Gallium-doped crystals: distance to the site's neighbours, substitution energy and change in volume per atom

This exercise uses 13 gallium-doped crystals. Their distance to the site's neighbours, substitution energy and change in volume per atom come from calculations with PET-OMat-S+D3(BJ) in UPET 0.3.1.

```
crystal     crystal structure                      defect  mean distance to neighbours (Å)  substitution energy (eV)  change in volume (%)
Si2GeO6                    C2  Ga-doped, cell of 36 atoms                            1.830                     4.882                  0.76
HfTiO4                  F-43m  Ga-doped, cell of 24 atoms                            1.836                     6.752                 -2.46
BaAl2Sb2O7                R32  Ga-doped, cell of 48 atoms                            1.848                     3.012                  0.64
GeSiC2                  P-6m2  Ga-doped, cell of 36 atoms                            1.857                     0.774                 -0.25
Si3N4                    P31c  Ga-doped, cell of 28 atoms                            1.877                     3.166                  2.49
MgSnO3                    R-3  Ga-doped, cell of 40 atoms                            2.062                     2.672                 -0.61
MgZn2S3                   R3m  Ga-doped, cell of 24 atoms                            2.367                     1.205                  0.76
AlIn5AsP5                P3m1  Ga-doped, cell of 48 atoms                            2.457                     0.384                  0.07
WMoSe3S                  P3m1  Ga-doped, cell of 36 atoms                            2.522                     3.405                  0.90
MgZn5Te3S3                 Pm  Ga-doped, cell of 24 atoms                            2.551                     0.828                  0.72
PtSnSe2S2                P3m1  Ga-doped, cell of 24 atoms                            2.556                     0.052                 -2.54
TiSn3Se5S3               P3m1  Ga-doped, cell of 36 atoms                            2.561                     0.448                 -1.49
GeSn3Se8                P-3m1  Ga-doped, cell of 36 atoms                            2.631                     0.340                 -2.21
```

The substitution energy ranges from 0.052 eV for Ga-doped PtSnSe2S2 to 6.752 eV for Ga-doped HfTiO4. Sort the crystals by distance to the site's neighbours. The substitution energy then mostly falls. So a larger distance to the site's neighbours tends to mean a lower substitution energy. Not every pair follows the trend. Take Ga-doped WMoSe3S and Ga-doped GeSiC2, with a distance to the site's neighbours of 2.522 Å and 1.857 Å. The substitution energy values are 3.405 eV and 0.774 eV. So the substitution energy of Ga-doped WMoSe3S is higher, against the trend. Now group the crystals. Those that contain oxygen number 4. Their substitution energy averages 4.329 eV, against 1.178 eV for the others. The defects are neutral. Their energies are for atoms exchanged with the pure elements.